Using UPET with PET-OMat-S, we calculated the distance to the site's neighbours and substitution energy for 9 antimony-doped crystals. The table shows what came out.

| crystal | crystal structure | defect | mean distance to neighbours (Å) | substitution energy (eV) |
|---|---|---|---|---|
| Li2MgBi | P4/mmm | Sb-doped, cell of 32 atoms | 3.0644 | −0.34 |
| Sn2PbSe2S | P3m1 | Sb-doped, cell of 24 atoms | 2.9432 | 1.00 |
| MgZn4BeSe6 | P3m1 | Sb-doped, cell of 36 atoms | 2.7995 | 2.76 |
| SiGe4Sn3 | P3m1 | Sb-doped, cell of 32 atoms | 2.7599 | −0.14 |
| Ge3Sn | R3m | Sb-doped, +0.5% biaxial strain in the (0001) plane, cell of 28 atoms | 2.7119 | 0.39 |
| PtTe | R-3m | Sb-doped, +1% biaxial strain in the (0001) plane, cell of 28 atoms | 2.6236 | 0.24 |
| Si3N4 | P31c | Sb-doped, cell of 28 atoms | 2.0119 | 6.34 |
| SiGeO4 | Cmmm | Sb-doped, cell of 24 atoms | 1.9982 | 2.93 |
| Si2SnN4 | Pm | Sb-doped, cell of 28 atoms | 1.9761 | 5.74 |

The substitution energy and the distance to the site's neighbours mostly move in opposite directions here. The tendency does not hold everywhere. Compare Sb-doped MgZn4BeSe6 and Sb-doped PtTe: the substitution energy is 2.76 eV for Sb-doped MgZn4BeSe6 and 0.24 eV for Sb-doped PtTe, while the distance to the site's neighbours is 2.7995 Å for Sb-doped MgZn4BeSe6 and 2.6236 Å for Sb-doped PtTe, so the distance to the site's neighbours of Sb-doped MgZn4BeSe6 is larger.

We treat the defects as neutral and take their energies relative to the pure elements, with which the atoms are exchanged.